Crystals of space group Pmn2_1 that contain tellurium: density, band gap and mean nearest-neighbour distance

We calculated the density, band gap and mean nearest-neighbour distance of 16 crystals of space group Pmn2_1 that contain tellurium. The method was PBE, and the program was VASP 6.6.1. The mean atomic mass is derived from the formula of each crystal. It is not an output of the calculations.

\begin{tabular}{lrrrr}
\hline
crystal & mean atomic mass (u) & density (g/cm³) & band gap (eV) & mean nearest-neighbour distance (Å) \\
\hline
CdPbTe2 & 143.70 & 6.85 & 0.54 & 2.9503 \\
HgCdTe2 & 142.05 & 6.44 & 0.00 & 2.8723 \\
IrTeSe & 132.93 & 9.90 & 0.00 & 2.5823 \\
In2TeSe & 109.05 & 5.72 & 0.64 & 2.7494 \\
ZnCdTe2 & 108.25 & 5.48 & 0.72 & 2.7243 \\
RuTeSe & 102.55 & 8.09 & 0.43 & 2.5513 \\
MoTeSe & 100.84 & 7.70 & 0.00 & 2.5928 \\
MgCdTe2 & 97.98 & 4.59 & 1.35 & 2.8300 \\
In2TeS & 97.32 & 5.20 & 1.10 & 2.6461 \\
Ta2Nb2TeC2S & 91.42 & 10.15 & 0.00 & 2.3864 \\
ZnCd2TeSeS & 88.14 & 5.16 & 0.44 & 2.5721 \\
Ru2TeC & 85.44 & 9.07 & 0.00 & 2.1553 \\
MgMnTe2 & 83.61 & 4.17 & 0.59 & 2.7603 \\
Ga2TeS & 74.78 & 4.33 & 0.82 & 2.4336 \\
Co2TeC & 64.37 & 7.92 & 0.00 & 2.0670 \\
CrTeC & 63.87 & 6.88 & 0.00 & 2.0884 \\
\hline
\end{tabular}

Band gap and density tend to move in opposite directions. Where the band gap is larger, the density is usually lower. An example against the trend is RuTeSe. Its band gap of 0.43 eV exceeds the 0.00 eV of HgCdTe2. Its density of 8.09 g/cm³ is nonetheless higher than that of HgCdTe2, which is 6.44 g/cm³. The tendency also fails for In2TeS compared with MgMnTe2. The band gap is 1.10 eV for In2TeS and 0.59 eV for MgMnTe2, so In2TeS has the larger band gap. The density is 5.20 g/cm³ for In2TeS and 4.17 g/cm³ for MgMnTe2, so that of In2TeS is higher. Averaged over the 4 crystals that contain carbon, the band gap is 0.00 eV. Averaged over the rest, it is 0.55 eV. The volumes in this study come from PBE, which usually overestimates them slightly. The densities are therefore expected to be slightly too low.